Maximum atomic spin moment and density of states near the Fermi level for a set of crystals that contain vanadium

Below, 10 crystals that contain vanadium are listed together with their maximum atomic spin moment and density of states near the Fermi level. All values were computed in CP2K with PBE. All values refer to crystal structures that had been relaxed with PBEsol in an earlier step.

```
crystal           max. spin moment of an atom (μB)  DOS within 0.2 eV of the Fermi level (states/eV per atom)
Li3VTe4 (Pm-3m)                                4.1                                                      0.911
VFeRu2 (Heusler)                               3.0                                                      0.792
VSe (NiAs type)                                2.3                                                      0.760
V3Se4 (C2/m)                                   2.2                                                      0.464
NbVO4 (P-4m2)                                  1.9                                                      0.215
HfVS4 (P-4m2)                                  1.7                                                      0.543
HfVO4 (P4/mmm)                                 1.2                                                      0.288
V2NiIrSi2 (R3m)                                0.9                                                      0.765
V6AlGe (Pm-3)                                  0.0                                                      1.740
V4Co4N (Imm2)                                  0.0                                                      1.264
```

No clear relation between maximum atomic spin moment and density of states near the Fermi level is apparent in this table.